# Calculated distance to the site's neighbours and change in volume per atom of phosphorus-doped crystals that contain arsenic

The 10 phosphorus-doped crystals that contain arsenic in the table below were calculated with PBEsol in the unnamed code, and for each we give the distance to the site's neighbours and change in volume per atom.

```
crystal       crystal structure                                                            defect  mean distance to neighbours (Å)  change in volume (%)
Ca2AsH                   P4/mmm                                         P-doped, cell of 32 atoms                             3.00                 −0.71
In2SbAs                   I-42d                                         P-doped, cell of 32 atoms                             2.58                 −0.66
InAs                      I-4m2  P-doped, −3% biaxial strain in the (001) plane, cell of 32 atoms                             2.54                 −0.44
Ga3In3SbAs5                P3m1                                         P-doped, cell of 48 atoms                             2.49                 −0.45
ZnSnAs2                   I-42d                                         P-doped, cell of 32 atoms                             2.46                 −0.70
Ga6In2Sb3As5               P3m1                                         P-doped, cell of 48 atoms                             2.43                 −0.44
Al4In3As7                   R3m                                         P-doped, cell of 42 atoms                             2.43                 −0.51
Zn2Ni2SbAs                 P4mm                                         P-doped, cell of 24 atoms                             2.33                  1.22
CuAsS                      Pnma                                         P-doped, cell of 48 atoms                             2.29                 −0.61
BaNi2As2O8                  R-3                                         P-doped, cell of 52 atoms                             1.56                 −0.91
```

The change in volume per atom and the distance to the site's neighbours vary largely independently of each other across the table.